For 6 germanium-doped crystals, the following table gives the gap between filled and empty levels and maximum atomic spin moment as calculated with PBE in VASP 6.6.1. The structures used here come from an earlier relaxation with PBEsol.

```
crystal    crystal structure                                                                defect  gap between filled and empty levels (eV)  max. spin moment of an atom (μB)
AlPO4                    I-4                                            Ge-doped, cell of 30 atoms                                      0.38                              0.31
AlN                 wurtzite  Ge-doped, +2.4% biaxial strain in the (0001) plane, cell of 48 atoms                                      0.30                              0.28
ScAlBi2O6                 R3                                            Ge-doped, cell of 30 atoms                                      0.29                              0.30
Al3GaO6                   R3                                            Ge-doped, cell of 40 atoms                                      0.08                              0.34
K4HgAsP                  R3m                                            Ge-doped, cell of 28 atoms                                      0.00                              0.23
VZn2BAs4                 I-4                                            Ge-doped, cell of 32 atoms                                      0.00                              0.31
```

Looking down the maximum atomic spin moment column, the largest value belongs to Ge-doped Al3GaO6 (0.34 μB) and the smallest to Ge-doped K4HgAsP (0.23 μB). Sorting by maximum atomic spin moment leaves the gap between filled and empty levels scattered without a clear pattern. The 3 crystals that contain oxygen have a mean maximum atomic spin moment of 0.32 μB. The others average 0.27 μB.